The table below lists the density and lattice parameter b of 6 crystals of space group Ccce, which I calculated with PBEsol in Quantum ESPRESSO.

```
crystal  density (g/cm³)  b (Å)
CuSn4              7.677  11.81
AuSn4              8.958  11.77
PtSn4              9.513  11.41
PdPb4             11.593  12.18
PtSi4              6.776   9.81
AuPb4             12.056  12.08
```

On the whole, the density is higher where the lattice parameter b is larger. An exception is CuSn4: its lattice parameter b is larger than that of PtSn4 (11.81 Å against 11.41 Å), yet its density is lower (7.677 g/cm³ against 9.513 g/cm³). I get the highest density for AuPb4, at 12.056 g/cm³, and the lowest density for PtSi4, at 6.776 g/cm³.